Results for point defects in crystals that contain molybdenum: density of states near the Fermi level and distance to the site's neighbours

For 13 point defects in crystals that contain molybdenum, the density of states near the Fermi level and distance to the site's neighbours were calculated with PBEsol using VASP 6.6.1. The results are tabulated below.

```
crystal    crystal structure                                          defect  DOS within 0.4 eV of the Fermi level (states/eV per atom)  mean distance to neighbours (Å)
NbRu2Mo               P4/mmm                      Zr-doped, cell of 32 atoms                                                      1.054                            2.876
TiAl4Mo                 Amm2  16.7% W, −1% biaxial strain in the (010) plane                                                      0.612                            2.794
ReMo3                 P4/mmm                                        8.33% Ta                                                      0.774                            2.720
W5Mo3                   C2/m                                        16.7% Re                                                      0.557                            2.720
Mo                       bcc                                         3.12% W                                                      0.633                            2.715
W3MoSi8                 Cmmm                                        12.5% Ge                                                      0.145                            2.650
W2MoN3                 P-62c                      Sn-doped, cell of 36 atoms                                                      0.456                            2.393
Nb3CrMoN5               P3m1                                            5% S                                                      0.446                            2.312
HfMoN2                 P-6m2                      Zr-doped, cell of 36 atoms                                                      0.542                            2.275
Ta2Mo3C5               P-6m2                                         6.67% O                                                      0.371                            2.225
TaMoC2                  Imm2                                         12.5% W                                                      0.477                            2.193
TaMo3N4                P-6m2                                           25% C                                                      0.348                            2.190
WMo2C3                 P-6m2                       V-doped, cell of 24 atoms                                                      0.261                            2.158
```

Zr-doped NbRu2Mo came out with the highest density of states near the Fermi level (1.054 states/eV per atom), while W3MoSi8 with 12.5% Ge had the lowest density of states near the Fermi level (0.145 states/eV per atom). The table showed a tendency for the density of states near the Fermi level to be higher in crystals whose distance to the site's neighbours was larger. One case ran the other way: W3MoSi8 with 12.5% Ge, with the larger distance to the site's neighbours (2.650 Å against 2.193 Å for TaMoC2 with 12.5% W), had a density of states near the Fermi level of 0.145 states/eV per atom, lower than the 0.477 states/eV per atom of TaMoC2 with 12.5% W. The 4 crystals that contain tungsten had a mean density of states near the Fermi level of 0.355 states/eV per atom. The others had a mean of 0.584 states/eV per atom.